### Calculated work function, density of states near the Fermi level and mean nearest-neighbour distance of films with (0001) faces

The table below gives the work function, density of states near the Fermi level and mean nearest-neighbour distance of 12 films with (0001) faces. All values were obtained from r2SCAN calculations carried out in VASP.

```
crystal      crystal structure    film  work function (eV)  DOS within 0.2 eV of the Fermi level (states/eV per atom)  mean nearest-neighbour distance (Å)
La(0001)                   hcp  14.9 Å                 3.2                                                      2.334                                 3.68
Ti3Sn(0001)           P6_3/mmc   4.7 Å                 4.3                                                      1.855                                 2.77
Zr3Al(0001)           P6_3/mmc   5.0 Å                 4.1                                                      1.854                                 2.93
NbMo3(0001)               R-3m   5.5 Å                 3.8                                                      1.006                                 2.55
Ni3S2(0001)                R32   9.3 Å                 5.4                                                      0.813                                 2.21
TiNi3(0001)           P6_3/mmc  14.4 Å                 5.1                                                      0.613                                 2.46
Ir3W(0001)            P6_3/mmc   6.6 Å                 5.4                                                      0.608                                 2.65
TaGe2(0001)             P6_222  11.2 Å                 4.4                                                      0.605                                 2.59
ScCd3(0001)           P6_3/mmc  12.0 Å                 3.9                                                      0.511                                 3.02
BaPb3(0001)               R-3m  22.6 Å                 3.1                                                      0.455                                 3.37
Cu(0001)                   hcp  10.3 Å                 4.8                                                      0.337                                 2.52
Ag(0001)                   hcp  11.8 Å                 4.4                                                      0.278                                 2.90
```

Within this set, the work function does not vary with the density of states near the Fermi level in any systematic way.